Table of mean nearest-neighbour distance and density for crystals that contain tantalum

The table covers 10 crystals that contain tantalum. Their mean nearest-neighbour distance and density were not measured but calculated, using PBE as implemented in VASP 6.6.1.

| crystal | structure | mean nearest-neighbour distance (Å) | density (g/cm³) |
|---|---|---|---|
| TaVO5 | I4mm | 1.8137 | 4.259 |
| LaScTa2O8 | P2 | 1.9922 | 7.097 |
| Ta3N5 | Cmcm | 2.0083 | 9.769 |
| ZrTaNbO6 | P3m1 | 2.1207 | 7.934 |
| TaW2N3 | P-62c | 2.2133 | 15.487 |
| Ta2Nb2MoC5 | Imm2 | 2.2200 | 10.543 |
| BaSrDyTaO6 | F-43m | 2.2273 | 7.214 |
| TiTaCo | P3m1 | 2.6120 | 10.541 |
| TaZn2 | cubic Laves | 2.6574 | 11.533 |
| Ta3Sn | Pm-3n | 2.7400 | 14.568 |

TaW2N3 came out with the highest density (15.487 g/cm³), while TaVO5 had the lowest (4.259 g/cm³). A larger mean nearest-neighbour distance tended to go with a higher density in this table. An example that did not follow was TiTaCo against TaW2N3. The mean nearest-neighbour distance was 2.6120 Å for TiTaCo and 2.2133 Å for TaW2N3, yet the density of TiTaCo (10.541 g/cm³) was lower than that of TaW2N3 (15.487 g/cm³). TaW2N3 and Ta2Nb2MoC5 showed that a similar mean nearest-neighbour distance (2.2133 Å against 2.2200 Å) need not mean a similar density: they had 15.487 g/cm³ and 10.543 g/cm³.